The table below lists the defect formation energy and outward shift of the neighbours of 19 barium vacancies. All values were calculated with r2SCAN in VASP 6.6.1.

```
crystal       crystal structure                                      defect  defect formation energy (eV)  mean outward shift of neighbours (Å)
BaAu2                    P6/mmm                Ba vacancy, cell of 35 atoms                           3.5                                  0.01
Ba2ZrTiO6                 Fm-3m                Ba vacancy, cell of 39 atoms                           9.7                                  0.07
BaS                   rock salt                Ba vacancy, cell of 31 atoms                           3.1                                  0.17
Ba3CaRu2O9             P6_3/mmc  Ba vacancy (site 1 of 2), cell of 29 atoms                           8.2                                  0.03
BaAlBO3F2                 P-62c                Ba vacancy, cell of 47 atoms                          12.8                                  0.11
BaAgAs                 P6_3/mmc                Ba vacancy, cell of 23 atoms                           4.4                                 -0.03
BaTiO3                     Amm2                Ba vacancy, cell of 29 atoms                          10.0                                  0.04
BaClF                    P4/nmm                Ba vacancy, cell of 23 atoms                          12.5                                  0.22
Ba2BiSbCl2O4               Amm2  Ba vacancy (site 1 of 2), cell of 29 atoms                           8.7                                  0.16
Ba2ZnGe2O7              P-42_1m                Ba vacancy, cell of 23 atoms                          10.8                                  0.22
Ba3MgNb2O9                P-3m1  Ba vacancy (site 1 of 2), cell of 29 atoms                          10.0                                  0.02
Ba3Sc2HfO9                P-3m1  Ba vacancy (site 1 of 2), cell of 29 atoms                          10.3                                  0.05
BaBr2                      Pnma                Ba vacancy, cell of 23 atoms                           0.7                                 -0.10
BaZrO3         cubic perovskite                Ba vacancy, cell of 39 atoms                           9.5                                  0.12
BaO                   rock salt                Ba vacancy, cell of 31 atoms                           7.0                                  0.26
Ba2SrWO6                    R-3                Ba vacancy, cell of 29 atoms                           9.1                                  0.18
BaHg                  CsCl type                Ba vacancy, cell of 31 atoms                           0.7                                  0.15
Ba3N                   P6_3/mcm                Ba vacancy, cell of 23 atoms                           0.9                                  0.36
Ba2CdWO6                  Fm-3m                Ba vacancy, cell of 29 atoms                           9.7                                  0.08
```

Averaged over the 12 crystals that contain oxygen, the defect formation energy is 9.7 eV, compared with 3.7 eV for the rest. The defect formation energy does not appear to depend in any clear way on the outward shift of the neighbours for these crystals. All defects here carry no charge. Their energies refer to atoms exchanged with the pure elements.